Calculated formation energy and minimum direct gap of crystals of two elements

The following table gives the formation energy and minimum direct gap for 8 crystals of two elements. Every entry is the result of an r2SCAN+rVV10+SOC calculation performed with the unnamed plane-wave code.

```
crystal           formation energy (eV/atom)  minimum direct gap (eV)
SrCl2 (fluorite)                     -2.9258                      5.9
MoS2 (P6_3/mmc)                      -1.0675                      1.7
MoSe2 (R3m)                          -0.7523                      1.5
MoSe2 (P6_3/mmc)                     -0.7535                      1.4
InI (Cmcm)                           -0.7124                      1.3
MoTe2 (R3m)                          -0.2933                      1.0
MoTe2 (P6_3/mmc)                     -0.2971                      1.0
PbSe (Cmcm)                          -0.5435                      0.9
```

Looking down the table, I see that the crystals with a larger minimum direct gap mostly show a lower formation energy. Consider MoTe2 (R3m) and PbSe. The minimum direct gap is 1.0 eV for MoTe2 (R3m) and 0.9 eV for PbSe, so MoTe2 (R3m) has the larger minimum direct gap. Its formation energy, however, is higher: -0.2933 eV/atom, as against -0.5435 eV/atom. A steady fall of the minimum direct gap appears in the series MoS2 1.7 eV, MoSe2 (P6_3/mmc) 1.4 eV, MoTe2 (P6_3/mmc) 1.0 eV, in which only one element changes, moving down a group.